### Point defects in crystals that contain selenium: maximum atomic spin moment and gap between filled and empty levels

For 11 point defects in crystals that contain selenium, the maximum atomic spin moment and gap between filled and empty levels were calculated at the r2SCAN level in VASP. The results are tabulated below.

| crystal | crystal structure | defect | max. spin moment of an atom (μB) | gap between filled and empty levels (eV) |
|---|---|---|---|---|
| MnCdSe2 | Cm | Mn-on-Cd antisite, cell of 32 atoms | 4.40 | 1.39 |
| ZnAlInSe4 | I-4 | N-doped, cell of 35 atoms | 0.56 | 0.62 |
| Tl3AsSe3 | R3m | Ti-doped, cell of 28 atoms | 0.68 | 0.34 |
| GeSe2 | I-42d | Bi-doped, cell of 48 atoms | 0.14 | 0.26 |
| CuBSe2 | I-42d | 5% Bi | 0.24 | 0.10 |
| Mg2Cd3Se5 | I-4m2 | Bi-doped, cell of 50 atoms | 0.28 | 0.00 |
| Ga2AgAsSe2 | I-4m2 | Sn-doped, cell of 30 atoms | 0.16 | 0.00 |
| CdSe | wurtzite | Sn-doped, cell of 36 atoms | 0.52 | 0.00 |
| MgSe | rock salt | Bi-doped, cell of 54 atoms | 0.29 | 0.00 |
| GaCuSe2 | I-42d | W-doped, cell of 32 atoms | 0.73 | 0.00 |
| InCuSe2 | I-42d | 25% Ni | 0.89 | 0.00 |

Of all entries, the Mn-on-Cd antisite in MnCdSe2 had the largest maximum atomic spin moment (4.40 μB) and Bi-doped GeSe2 the smallest (0.14 μB). The data showed no consistent trend between the gap between filled and empty levels and the maximum atomic spin moment. Of the entries, 3 contain cadmium. Their mean maximum atomic spin moment was 1.73 μB, against 0.46 μB for the others.